For this report, 16 films with (111) faces were studied. Their ionisation energy, band gap and electron affinity, as calculated with HSE06 in VASP, are shown in the table. The crystal structures used here had been relaxed beforehand with a different method, PBE.

| crystal | crystal structure | film | ionisation energy (eV) | band gap (eV) | electron affinity (eV) |
|---|---|---|---|---|---|
| SrF2(111) | – | 10 Å, F at the surface | 9.25 | 8.1 | 1.142 |
| BaF2(111) | fluorite | 7.2 Å | 8.71 | 7.7 | 1.037 |
| Sr3Cl2F4(111) | – | 10 Å, Cl at the surface | 9.60 | 6.8 | 2.810 |
| PbF2(111) | fluorite | 10.4 Å | 7.73 | 5.6 | 2.126 |
| Sr3H2F4(111) | – | 10 Å, H at the surface | 6.40 | 5.4 | 1.049 |
| Cs2TeCl6(111) | Fm-3m | 18.7 Å | 6.74 | 3.6 | 3.098 |
| Rb2TiCl6(111) | Fm-3m | 17.7 Å | 7.66 | 3.5 | 4.111 |
| Sr3H4Cl2(111) | – | 10 Å, Cl at the surface | 7.08 | 3.1 | 4.002 |
| Sr3H4Br2(111) | – | 10 Å, Br at the surface | 7.32 | 3.0 | 4.316 |
| SrH2(111) | – | 10 Å, H at the surface | 4.76 | 2.6 | 2.167 |
| Rb2SnBr6(111) | Fm-3m | 19.1 Å | 7.25 | 2.5 | 4.785 |
| Cu2O(111) | Pn-3m | 9.9 Å | 5.76 | 1.8 | 3.925 |
| Si(111) | diamond | 15.8 Å, H-capped | 5.13 | 1.6 | 3.554 |
| Ag2O(111) | Pn-3m | 11.1 Å | 5.83 | 1.4 | 4.426 |
| MgTe2(111) | Pa-3 | 12.3 Å | 6.06 | 1.4 | 4.679 |
| Ge(111) | diamond | 6.7 Å, H-capped | 5.04 | 1.3 | 3.777 |

The highest ionisation energy is found for Sr3Cl2F4(111) and the lowest for SrH2(111), with values of 9.60 eV and 4.76 eV. There is a general tendency for the band gap and the ionisation energy to rise together, so a larger band gap usually comes with a higher ionisation energy. An exception is SrH2(111): its band gap is larger than that of MgTe2(111) (2.6 eV against 1.4 eV), yet its ionisation energy is lower (4.76 eV against 6.06 eV). The 5 crystals that contain fluorine have a mean ionisation energy of 8.34 eV, while the others have a mean ionisation energy of 6.24 eV.